# The mean nearest-neighbour distance and surface energy of films with (110) faces

Below you will find 7 films with (110) faces. Their mean nearest-neighbour distance and surface energy were calculated with MACE-MPA-0, and MACE 0.3.16 was the program used.

| crystal | crystal structure | film | mean nearest-neighbour distance (Å) | surface energy (J/m²) |
|---|---|---|---|---|
| GeO2(110) | rutile | 9.4 Å | 1.87 | 1.010 |
| TaMn2Al(110) | Heusler | 4.2 Å | 2.46 | 2.232 |
| NiPtRu2(110) | Pmmm | 4.3 Å | 2.52 | 1.830 |
| InP(110) | zinc blende | 8.4 Å | 2.53 | 0.556 |
| ZnCuPt2(110) | Heusler | 4.2 Å | 2.65 | 1.270 |
| Cs2PbCl6(110) | Fm-3m | 11.5 Å | 2.83 | 0.060 |
| RbAu(110) | CsCl type | 17.8 Å | 3.54 | 0.171 |

One trend stands out: when the surface energy is higher, the mean nearest-neighbour distance is in most cases smaller. Looking closely, NiPtRu2(110) and GeO2(110) do not fit the pattern. The surface energy is 1.830 J/m² for NiPtRu2(110) and 1.010 J/m² for GeO2(110), while the mean nearest-neighbour distance is 2.52 Å for NiPtRu2(110) and 1.87 Å for GeO2(110), so the mean nearest-neighbour distance of NiPtRu2(110) is larger. Looking down the column, RbAu(110) has the largest mean nearest-neighbour distance in the table (3.54 Å), while GeO2(110) has the smallest (1.87 Å).